### Calculated mean nearest-neighbour distance and net spin moment per atom of crystals that contain tantalum

Here you will find 10 crystals that contain tantalum, each with its mean nearest-neighbour distance and net spin moment per atom. None of these values are measured. They come from PBEsol calculations run in the unnamed plane-wave code.

| crystal | structure | mean nearest-neighbour distance (Å) | net moment per atom (μB) |
|---|---|---|---|
| Ta5Cr5N12 | P321 | 2.0355 | 0.32 |
| TiTa3O8 | P2/m | 1.9934 | 0.06 |
| TaCo2 | cubic Laves | 2.4838 | 0.19 |
| Ta5Cr2WN8 | C2/m | 2.1415 | 0.07 |
| Hf2TiTaO8 | Pmm2 | 2.0112 | 0.06 |
| TaV3O8 | Cmmm | 1.9328 | 0.33 |
| Ta2Co7Mo4 | R3m | 2.4549 | 0.04 |
| Ta4MnS8 | P6_3/mmc | 2.4169 | 0.26 |
| TaCoIr | Imma | 2.5361 | 0.24 |
| TaCo | CsCl type | 2.6325 | 0.82 |

In this table the net spin moment per atom and the mean nearest-neighbour distance show no clear relation.